## A computational survey of effective electron mass, effective hole mass and band gap in crystals that contain phosphorus

Using VASP at the LDA level, I obtained the effective electron mass, effective hole mass and band gap for 10 crystals that contain phosphorus, as tabulated below. For the crystal structures, I relied on a prior relaxation performed with PBE. Unlike the other columns, the mean atomic mass requires no calculation and is derived from the formula alone.

| crystal | structure | mean atomic mass (u) | electron mass (mₑ) | hole mass (mₑ) | band gap (eV) |
|---|---|---|---|---|---|
| Al12Sb2As9P | Pm | 53.0 | 0.18 | 0.223 | 1.10 |
| Al3Ga2AsP4 | R3m | 41.9 | 0.35 | 0.229 | 1.12 |
| Al3As2P | C222 | 43.6 | 0.30 | 0.251 | 1.23 |
| AlGa3B2P6 | Cm | 37.0 | 0.35 | 0.260 | 0.77 |
| Al2AsP | R3m | 40.0 | 0.32 | 0.265 | 1.30 |
| Al3GaIn2P6 | P3m1 | 47.2 | 0.14 | 0.294 | 0.97 |
| Y3ZnTlP4 | P-43m | 73.4 | 0.67 | 0.837 | 0.96 |
| ScAlP2 | P3m1 | 33.5 | 0.84 | 2.276 | 1.51 |
| Sb2AsPO10 | C2 | 36.4 | 0.52 | 2.315 | 2.10 |
| Li2TaPO6 | R-3 | 32.2 | 1.20 | 3.382 | 3.45 |

In general, the effective electron mass is larger where the effective hole mass is larger, although the trend is not strict. An exception: Al3GaIn2P6 has a larger effective hole mass than Al3Ga2AsP4 (0.294 mₑ against 0.229 mₑ), yet its effective electron mass of 0.14 mₑ is smaller than the 0.35 mₑ of Al3Ga2AsP4. The mean effective electron mass is 0.35 mₑ for the 7 crystals that contain aluminium and 0.80 mₑ for those that do not.